### Crystals that contain cadmium: volume per atom, effective electron mass and minimum direct gap

For 14 crystals that contain cadmium we calculated volume per atom, effective electron mass and minimum direct gap with PBE, using VASP, and collected the results in the table. The mean atomic mass is fixed by the chemical formula rather than computed.

```json
[
  {"crystal": "ZnGa4CdO8 (F-43m)", "volume per atom (Å³)": 11.43, "electron mass (mₑ)": 0.202, "minimum direct gap (eV)": 1.86, "mean atomic mass (u)": 42},
  {"crystal": "Al2In2CdHgO8 (Pm)", "volume per atom (Å³)": 12.83, "electron mass (mₑ)": 0.179, "minimum direct gap (eV)": 0.53, "mean atomic mass (u)": 52},
  {"crystal": "Ga2Cd3SnO8 (Cm)", "volume per atom (Å³)": 13.38, "electron mass (mₑ)": 0.133, "minimum direct gap (eV)": 0.42, "mean atomic mass (u)": 52},
  {"crystal": "ZnCdSnO4 (Pmc2_1)", "volume per atom (Å³)": 13.47, "electron mass (mₑ)": 0.167, "minimum direct gap (eV)": 0.54, "mean atomic mass (u)": 51},
  {"crystal": "AlIn3Cd2O8 (R-3m)", "volume per atom (Å³)": 13.53, "electron mass (mₑ)": 0.177, "minimum direct gap (eV)": 1.07, "mean atomic mass (u)": 52},
  {"crystal": "Cd2Sn3O8 (C2/m)", "volume per atom (Å³)": 14.29, "electron mass (mₑ)": 0.208, "minimum direct gap (eV)": 1.07, "mean atomic mass (u)": 55},
  {"crystal": "Cd2SeSO8 (Amm2)", "volume per atom (Å³)": 14.54, "electron mass (mₑ)": 0.405, "minimum direct gap (eV)": 2.25, "mean atomic mass (u)": 39},
  {"crystal": "Zn2CdHgS4 (Cm)", "volume per atom (Å³)": 23.23, "electron mass (mₑ)": 0.109, "minimum direct gap (eV)": 0.81, "mean atomic mass (u)": 72},
  {"crystal": "Be2CdHgSe4 (P3m1)", "volume per atom (Å³)": 23.33, "electron mass (mₑ)": 0.092, "minimum direct gap (eV)": 0.60, "mean atomic mass (u)": 81},
  {"crystal": "Zn3Cd5SeS7 (R3m)", "volume per atom (Å³)": 24.26, "electron mass (mₑ)": 0.124, "minimum direct gap (eV)": 1.07, "mean atomic mass (u)": 66},
  {"crystal": "Zn3CdTe2SeS (Cm)", "volume per atom (Å³)": 27.05, "electron mass (mₑ)": 0.082, "minimum direct gap (eV)": 0.66, "mean atomic mass (u)": 84},
  {"crystal": "Cd4TeSe2S (Pmm2)", "volume per atom (Å³)": 30.29, "electron mass (mₑ)": 0.057, "minimum direct gap (eV)": 0.33, "mean atomic mass (u)": 96},
  {"crystal": "Zn7CdTe8 (R3m)", "volume per atom (Å³)": 30.32, "electron mass (mₑ)": 0.073, "minimum direct gap (eV)": 0.80, "mean atomic mass (u)": 99},
  {"crystal": "BeCdHgTe3 (P3m1)", "volume per atom (Å³)": 31.77, "electron mass (mₑ)": 0.047, "minimum direct gap (eV)": 0.37, "mean atomic mass (u)": 117}
]
```

The mean atomic mass and the volume per atom tend to rise together: a higher mean atomic mass usually comes with a larger volume per atom. Al2In2CdHgO8 and Cd2SeSO8 go against this. The mean atomic mass is 52 u for Al2In2CdHgO8 and 39 u for Cd2SeSO8, while the volume per atom is 12.83 Å³ for Al2In2CdHgO8 and 14.54 Å³ for Cd2SeSO8, so Al2In2CdHgO8 has the smaller volume per atom despite its higher mean atomic mass.

Calculations like these leave open whether every crystal can be made, and a few of them exist only on paper.